## Calculated volume per atom and density for crystals that contain cadmium

The table lists volume per atom and density for 7 crystals that contain cadmium, calculated at the SevenNet-0 level with SevenNet. The mean atomic mass needs no calculation of the crystal and is derived from the formula alone.

| crystal | mean atomic mass (u) | volume per atom (Å³) | density (g/cm³) |
|---|---|---|---|
| Hf5Cd (P-62m) | 167 | 22.11 | 12.6 |
| Cs2CdSnI6 (P4/m) | 126 | 46.49 | 4.5 |
| Cd4TeSeS2 (Pmmm) | 90 | 23.76 | 6.3 |
| ZnCdHgS3 (P3m1) | 79 | 24.42 | 5.4 |
| CdS (wurtzite) | 72 | 26.27 | 4.6 |
| ZrHfCd2O6 (I4/m) | 59 | 13.25 | 7.4 |
| Zn5Cd2GeO8 (P3m1) | 47 | 13.92 | 5.6 |

The density of Hf5Cd, 12.6 g/cm³, is the highest density listed, while that of Cs2CdSnI6, 4.5 g/cm³, is the lowest density. A higher density generally goes with a smaller volume per atom across these crystals.

The tendency does not hold for Hf5Cd and ZrHfCd2O6. With a higher density (12.6 g/cm³ against 7.4 g/cm³), Hf5Cd still has a larger volume per atom (22.11 Å³ against 13.25 Å³). Density equals mean atomic mass over volume per atom. For Hf5Cd the atoms take more room than in ZrHfCd2O6, but they are heavier on average (167 u against 59 u), so Hf5Cd is the denser crystal.